Computed Fermi velocity and net spin moment per atom for crystals of space group F-43m that contain ruthenium

Here are 6 crystals of space group F-43m that contain ruthenium, each with its Fermi velocity and net spin moment per atom. The numbers come from calculations with LDA (VWN), run in FLEUR. A separate method, PBEsol, was used to relax the structures first.

| crystal | mean Fermi velocity (×10⁵ m/s) | net moment per atom (μB) |
|---|---|---|
| TaCoNiRu | 1.7 | 0.47 |
| HfCoNiRu | 1.8 | 0.64 |
| TiCoNiRu | 1.5 | 0.65 |
| CoNi2Ru | 1.4 | 0.71 |
| CoNiCuRu | 1.2 | 0.74 |
| MnCoRuSi | 1.8 | 1.00 |

The net spin moment per atom is largest for MnCoRuSi (1.00 μB) and smallest for TaCoNiRu (0.47 μB). There is no clear link between the Fermi velocity and the net spin moment per atom in these crystals.